**Lattice parameter a and density of states near the Fermi level of crystals of space group Cmmm that contain sulfur**

I ran PBE calculations in SIESTA for 8 crystals of space group Cmmm that contain sulfur, and the table collects the resulting lattice parameter a and density of states near the Fermi level.

```json
[
  {"crystal": "VSO", "a (Å)": 6.47, "DOS within 0.2 eV of the Fermi level (states/eV per atom)": 0.5},
  {"crystal": "WSO", "a (Å)": 6.96, "DOS within 0.2 eV of the Fermi level (states/eV per atom)": 0.4},
  {"crystal": "RuSnS4", "a (Å)": 8.14, "DOS within 0.2 eV of the Fermi level (states/eV per atom)": 0.6},
  {"crystal": "TiMoS4", "a (Å)": 8.28, "DOS within 0.2 eV of the Fermi level (states/eV per atom)": 0.7},
  {"crystal": "TaSnS4", "a (Å)": 8.46, "DOS within 0.2 eV of the Fermi level (states/eV per atom)": 0.3},
  {"crystal": "HfMoS4", "a (Å)": 8.48, "DOS within 0.2 eV of the Fermi level (states/eV per atom)": 0.8},
  {"crystal": "ZrMoS4", "a (Å)": 8.54, "DOS within 0.2 eV of the Fermi level (states/eV per atom)": 0.8},
  {"crystal": "ZrSnS4", "a (Å)": 8.65, "DOS within 0.2 eV of the Fermi level (states/eV per atom)": 0.1}
]
```

- The largest lattice parameter a in the table belongs to ZrSnS4 (8.65 Å), and the smallest to VSO (6.47 Å).
- Comparing the lattice parameter a with the density of states near the Fermi level across the table, no obvious trend shows up.
- With lattice parameters a of 8.46 Å and 8.54 Å, TaSnS4 and ZrMoS4 are very close in lattice parameter a. Their densities of states near the Fermi level, 0.3 states/eV per atom and 0.8 states/eV per atom, are not.
- If you take only the 3 crystals that contain molybdenum, their mean lattice parameter a is 8.43 Å. For the others it is 7.74 Å.
- Replacing one element by the next one down its group gives TiMoS4 8.28 Å, ZrMoS4 8.54 Å, HfMoS4 8.48 Å, and the lattice parameter a shows no steady trend.